The following table gives calculated values of gap between filled and empty levels, distance to the site's neighbours and change in volume per atom for 11 sulfur-doped crystals that contain oxygen. All calculations used PBEsol and were run in VASP.

```
crystal   crystal structure                     defect  gap between filled and empty levels (eV)  mean distance to neighbours (Å)  change in volume (%)
Ca3GeO                Pm-3m  S-doped, cell of 40 atoms                                     0.000                            2.528                  4.34
Ca6PtO8               Fm-3m  S-doped, cell of 60 atoms                                     1.823                            2.521                  2.46
Sr2In2O5               Ima2  S-doped, cell of 36 atoms                                     1.046                            2.450                  2.45
Li3NbO4               I-43m  S-doped, cell of 32 atoms                                     3.102                            2.391                  5.58
ZnCdO2                 P3m1  S-doped, cell of 36 atoms                                     0.034                            2.355                  2.59
AlInO3                  R32  S-doped, cell of 40 atoms                                     1.976                            2.279                  3.45
Zn2CdO3              P6_3mc  S-doped, cell of 36 atoms                                     0.063                            2.277                  2.75
MgGeO3                  R-3  S-doped, cell of 40 atoms                                     2.987                            2.257                  3.73
AlAgO2               Pna2_1  S-doped, cell of 32 atoms                                     0.390                            2.250                  3.54
CaWO4                I4_1/a  S-doped, cell of 24 atoms                                     2.758                            2.207                  5.66
NaNO2                  Imm2  S-doped, cell of 32 atoms                                     0.661                            1.519                  1.56
```

At one end of the distance to the site's neighbours range stands S-doped Ca3GeO with 2.528 Å. At the other end stands S-doped NaNO2 with 1.519 Å. Plotting the gap between filled and empty levels against the distance to the site's neighbours for these entries gives no recognizable trend.